# A table of mean nearest-neighbour distance, surface energy and band gap for films that contain oxygen

The table below lists the mean nearest-neighbour distance, surface energy and band gap of 14 films that contain oxygen, all calculated with WC in SIESTA.

| crystal | crystal structure | film | mean nearest-neighbour distance (Å) | surface energy (J/m²) | band gap (eV) |
|---|---|---|---|---|---|
| CO2(001) | P4_12_12 | 9.9 Å | 1.348 | -0.15 | 5.231 |
| Ba2SnO4(001) | I4/mmm | 6.7 Å | 2.294 | 0.64 | 2.657 |
| CaO2(010) | C2/c | 7.1 Å | 1.755 | 1.40 | 2.648 |
| Sr2SnO4(110) | Cmce | 7.8 Å | 2.129 | 1.16 | 2.362 |
| TiO2(100) | rutile | 9.3 Å | 1.851 | 0.88 | 2.359 |
| BaO(001) | rock salt | 11.0 Å | 2.564 | 0.50 | 2.132 |
| GeSnO4(100) | Cmmm | 12.9 Å | 1.931 | 1.16 | 0.453 |
| Rh2O3(0001) | R-3c | 4.7 Å | 1.947 | 1.47 | 0.000 |
| VO2(001) | P4_2/mnm | 4.1 Å | 1.815 | 1.70 | 0.000 |
| MoO2(001) | P4_2/mnm | 4.0 Å | 1.924 | 1.76 | 0.000 |
| CuO(101) | P4_2/mmc | 10.3 Å | 1.883 | 0.95 | 0.000 |
| WO2(100) | rutile | 10.0 Å | 1.934 | 1.88 | 0.000 |
| Ti2O3(0001) | R-3c | 9.3 Å | 1.925 | 1.97 | 0.000 |
| Cd2Ag3BiO6(010) | C2/m | 15.2 Å | 2.104 | 0.62 | 0.000 |

We looked for a link between the surface energy and the mean nearest-neighbour distance, but in this table there is no clear one. The largest mean nearest-neighbour distance we found belongs to BaO(001), at 2.564 Å. The smallest belongs to CO2(001), at 1.348 Å.